Here we turn to 14 point defects in crystals that contain silicon, whose maximum gap near the Fermi level and maximum atomic spin moment were calculated with HSE06. All calculations were made in the unnamed code, and the table below sets out the results. The geometry of each crystal comes from an earlier relaxation with PBEsol, which is a different method from the one used here.

```
crystal      crystal structure                                                                         defect  max. gap near the Fermi level (eV)  max. spin moment of an atom (μB)
Si3GeO8                   Cmmm                                                      N-doped, cell of 48 atoms                                 3.1                               0.6
TiSiO4                      C2                                                     Nb-doped, cell of 36 atoms                                 4.3                               0.3
ScInSi2O7                   C2                                                     Sb-doped, cell of 33 atoms                                 2.6                               0.2
TiSiGeSnO8                Imm2                                                      P-doped, cell of 36 atoms                                 2.0                               0.4
TiSi2O6                   C222                                                                        16.7% N                                 2.2                               0.5
Si2GeN4                     Pm                                     Ge vacancy (site 1 of 2), cell of 41 atoms                                 3.1                               0.9
Sc2Si2O7                  C2/m                                                   Sc vacancy, cell of 32 atoms                                 4.9                               0.5
Ti2Pt2SiGe               P-4m2  Pt-on-Ge antisite, −0.75% biaxial strain in the (001) plane, cell of 48 atoms                                 0.7                               0.2
Mg2SiO4                  P-3m1                                                                       12.5% Na                                 5.8                               0.2
K2Ag2SiGeO6                 C2                                                     Ni-doped, cell of 36 atoms                                 1.8                               0.9
Si3N4                   P6_3/m                                                     Sb-doped, cell of 42 atoms                                 2.2                               0.2
SiGeO4                    Cmmm            Ag-doped, −1.5% biaxial strain in the (001) plane, cell of 48 atoms                                 2.8                               0.3
MgZnSi2O6                   R3                                                     Sb-doped, cell of 40 atoms                                 3.5                               0.2
SiC                zinc blende                                    middle pair of In dopants, cell of 54 atoms                                 1.7                               0.1
```

The maximum gap near the Fermi level spans a range from 0.7 eV for the Pt-on-Ge antisite in Ti2Pt2SiGe up to 5.8 eV for Mg2SiO4 with 12.5% Na. In this set of crystals, knowing the maximum atomic spin moment tells us little about the maximum gap near the Fermi level. The two show no clear connection. Among the 10 crystals that contain oxygen, the mean maximum gap near the Fermi level is 3.3 eV. The remaining crystals have a mean of 1.9 eV.